Below are 7 films with (10-10) faces that contain gallium with their work function, mean nearest-neighbour distance and surface energy, each calculated with r2SCAN using the unnamed plane-wave code.

| crystal | crystal structure | film | work function (eV) | mean nearest-neighbour distance (Å) | surface energy (J/m²) |
|---|---|---|---|---|---|
| ThGaRh(10-10) | P-62m | 18.4 Å | 2.853 | 2.75 | 1.516 |
| YGaPt2(10-10) | P6_3/mmc | 11.3 Å | 3.667 | 2.64 | 1.839 |
| Ti2GaC(10-10) | P6_3/mmc | 13.2 Å | 3.817 | 2.25 | 2.751 |
| HfGaNi(10-10) | P-62m | 11.8 Å | 4.053 | 2.53 | 2.388 |
| ZnGaAu(10-10) | P-62m | 6.3 Å | 4.455 | 2.60 | 0.861 |
| CaGa2(10-10) | P6_3/mmc | 7.7 Å | 4.586 | 2.82 | 1.478 |
| GaCuO2(10-10) | R-3m | 4.3 Å | 5.500 | 1.83 | 2.015 |

As a rule, the mean nearest-neighbour distance is smaller where the surface energy is higher, with some exceptions. Compare ThGaRh(10-10) and ZnGaAu(10-10). The surface energy is higher for ThGaRh(10-10) (1.516 J/m² against 0.861 J/m²), but the mean nearest-neighbour distance of ThGaRh(10-10) is larger (2.75 Å against 2.60 Å), contrary to the trend. Of all the crystals listed, CaGa2(10-10) has the largest mean nearest-neighbour distance (2.82 Å) and GaCuO2(10-10) the smallest (1.83 Å).